**Outward shift of the neighbours and maximum shift of a host atom across gallium vacancies in crystals that contain phosphorus**

The table lists outward shift of the neighbours and maximum shift of a host atom for 13 gallium vacancies in crystals that contain phosphorus. All values were calculated with PBEsol in VASP.

```
crystal      crystal structure                                               defect  mean outward shift of neighbours (Å)  max. shift of a host atom (Å)
GaInBP3                   P3m1                         Ga vacancy, cell of 23 atoms                                 −0.24                            0.4
Ga2InSbP2                I-4m2                         Ga vacancy, cell of 29 atoms                                 −0.30                            0.5
Ga2SbP                     R3m  Ga vacancy (next to 3 P and 1 Sb), cell of 31 atoms                                 −0.49                            2.1
AlGa4InP6                   Cm           Ga vacancy (site 3 of 4), cell of 23 atoms                                 −0.11                            0.2
Ga6Sb3As2P                  Pm           Ga vacancy (site 2 of 6), cell of 23 atoms                                 −0.34                            0.4
Ga5SbAs2P2                 R3m           Ga vacancy (next to 4 P), cell of 29 atoms                                 −0.12                            0.3
Al2Ga6AsP7                P3m1           Ga vacancy (site 5 of 6), cell of 47 atoms                                 −0.27                            0.5
GaInP2                      Pm           Ga vacancy (site 3 of 3), cell of 23 atoms                                 −0.18                            0.3
Ga6PN5                    P3m1           Ga vacancy (site 6 of 6), cell of 35 atoms                                  0.28                            0.3
AlGa3InP5                  R3m           Ga vacancy (site 1 of 3), cell of 39 atoms                                 −0.13                            0.2
Ga3In2As3P2                 Cm  Ga vacancy (next to 2 As and 2 P), cell of 29 atoms                                 −0.26                            0.3
GaIn2P3                   P3m1                         Ga vacancy, cell of 23 atoms                                 −0.17                            0.5
Ga3SbAsP                  Imm2  Ga vacancy (next to 2 As and 2 P), cell of 29 atoms                                 −0.21                            0.3
```

The largest outward shift of the neighbours in the table belongs to the Ga vacancy in Ga6PN5. The smallest belongs to the Ga vacancy in Ga2SbP. Outward shift of the neighbours and maximum shift of a host atom tend to move in opposite directions. Where the outward shift of the neighbours is larger, the maximum shift of a host atom is usually smaller. The Ga vacancy in GaIn2P3 and the Ga vacancy in Ga3In2As3P2 are one exception. The outward shift of the neighbours of the Ga vacancy in GaIn2P3 is larger (−0.17 Å against −0.26 Å). But its maximum shift of a host atom is larger (0.5 Å against 0.3 Å). Split the table in two. The 5 crystals that contain antimony have a mean outward shift of the neighbours of −0.29 Å. The rest have a mean of −0.14 Å.